Calculations with SevenNet 0.13.0 at the SevenNet-0 level yielded the bulk modulus, longitudinal speed of sound and transverse speed of sound reported below for 18 crystals of space group C2/m.

| crystal | bulk modulus (GPa) | longitudinal speed of sound (km/s) | transverse speed of sound (km/s) |
|---|---|---|---|
| InSbOF5 | 23 | 2.8 | 1.436 |
| TiCu | 116 | 4.8 | 1.849 |
| Ti2CuMo9 | 216 | 5.3 | 1.885 |
| NiCu2Pt | 194 | 4.6 | 2.051 |
| Cu2PtRh | 200 | 4.6 | 2.082 |
| Co2NiPt3 | 228 | 4.6 | 2.141 |
| LaYCo4P4 | 119 | 5.2 | 2.649 |
| La2YAlO6 | 145 | 5.8 | 2.769 |
| Sc2Sn2O7 | 111 | 6.0 | 2.873 |
| Zr2Hf3N5 | 270 | 6.0 | 2.979 |
| YInN2 | 150 | 6.0 | 3.239 |
| ZrHfGe2O8 | 124 | 5.8 | 3.268 |
| Ca2ZrRuO6 | 155 | 7.0 | 3.513 |
| Al2In2SiO8 | 146 | 6.8 | 3.526 |
| YSc2InN4 | 169 | 7.1 | 3.905 |
| Al3InO6 | 139 | 7.4 | 4.112 |
| Ti3CrN4 | 236 | 8.2 | 4.299 |
| MgSiO3 | 107 | 8.0 | 4.770 |

The longitudinal speed of sound and the transverse speed of sound tend to increase together, so that crystals whose longitudinal speed of sound is higher mostly show a higher transverse speed of sound. For Ti2CuMo9 and Co2NiPt3 the tendency does not hold. With 5.3 km/s, the longitudinal speed of sound of Ti2CuMo9 is higher than the 4.6 km/s of Co2NiPt3, yet its transverse speed of sound, 1.885 km/s, is lower than 2.141 km/s.